Exercise: effective hole mass and minimum direct gap for a set of crystals that contain tin

The table below listed the effective hole mass and minimum direct gap of 9 crystals that contain tin, all calculated with LAK in VASP 6.6.1. The structures used here had first been relaxed with a different method, r2SCAN.

```
crystal     structure  hole mass (mₑ)  minimum direct gap (eV)
CsSnI3         P4/mbm            0.08                    0.691
YTaNi2Sn2         R3m            0.67                    1.028
SnP2H5CI3        Amm2            0.79                    1.607
SnS              Pnma            0.60                    1.712
Si7SnC8            Cm            0.72                    2.437
Ba3HfSn2O9     P4/mmm            1.55                    2.934
Si6SnC7           R3m            0.63                    3.115
HfSiSn2O8         R3m            3.07                    3.478
Ca2HfSnO6        C2/m            2.25                    5.126
```

When the crystals were compared by effective hole mass and by minimum direct gap, a larger effective hole mass was mostly matched by a larger minimum direct gap. This did not hold for SnP2H5CI3 and Si6SnC7. Although the effective hole mass was larger for SnP2H5CI3 (0.79 mₑ) than for Si6SnC7 (0.63 mₑ), the minimum direct gap of SnP2H5CI3 (1.607 eV) was smaller than that of Si6SnC7 (3.115 eV). For the 3 entries that contain oxygen, the mean effective hole mass came to 2.29 mₑ, whereas the other entries gave 0.58 mₑ. Of all entries, HfSiSn2O8 had the largest effective hole mass (3.07 mₑ) and CsSnI3 the smallest effective hole mass (0.08 mₑ).